Values of band gap and mean nearest-neighbour distance for 11 single layers that contain sulfur are given below. They were calculated with VASP at the r2SCAN+rVV10 level.

| crystal | band gap (eV) | mean nearest-neighbour distance (Å) |
|---|---|---|
| TaMoSe2S2 | 0.0 | 2.46 |
| TaMoSeS3 | 0.0 | 2.45 |
| WSnSeS3 | 0.0 | 2.47 |
| TiWSeS3 | 0.0 | 2.42 |
| WMoSeS3 | 1.8 | 2.42 |
| ZrHfTe2S2 | 0.0 | 2.65 |
| NbSeS | 0.0 | 2.52 |
| PtS | 0.0 | 2.31 |
| PtSeS | 1.8 | 2.44 |
| TiSn2Se2S4 | 0.6 | 2.53 |
| WTeS | 1.4 | 2.53 |

The mean nearest-neighbour distance ranges from 2.31 Å for PtS to 2.65 Å for ZrHfTe2S2. For these crystals, the band gap and the mean nearest-neighbour distance appear unrelated.